**Computed mean nearest-neighbour distance, layer spacing and energy above the bulk of sheets that contain chlorine**

Below you will find 9 sheets that contain chlorine with their mean nearest-neighbour distance, layer spacing and energy above the bulk, all of them computed with MACE-MPA-0+D3(BJ) in MACE 0.3.16.

| crystal | form | mean nearest-neighbour distance (Å) | layer spacing (Å) | energy above the bulk (J/m²) |
|---|---|---|---|---|
| Li2ReCl6 | 2 layers | 2.41 | 5.9463 | 0.2 |
| Ga4N3Cl3 | 2 layers | 1.96 | 7.1972 | 0.3 |
| Ti2BrN2Cl | 2 layers | 2.18 | 8.0888 | 0.3 |
| MgCdCl4 | 2 layers | 2.54 | 5.7549 | 0.2 |
| ZrTiP2Cl2 | 2 layers | 2.50 | 6.1131 | 0.3 |
| HfCdCl6 | 3 layers | 2.49 | 5.9175 | 0.2 |
| HfTiN2Cl2 | 2 layers | 2.18 | 8.0612 | 0.3 |
| BeCl2 | 4 layers | 2.25 | 6.0540 | 0.2 |
| TiNiCl6 | 2 layers | 2.36 | 5.7390 | 0.2 |

Looking down the columns, the crystals with the larger layer spacing usually have the smaller mean nearest-neighbour distance. ZrTiP2Cl2 and TiNiCl6 go against this. The layer spacing of ZrTiP2Cl2 is larger (6.1131 Å against 5.7390 Å), but its mean nearest-neighbour distance is larger than that of TiNiCl6 (2.50 Å against 2.36 Å).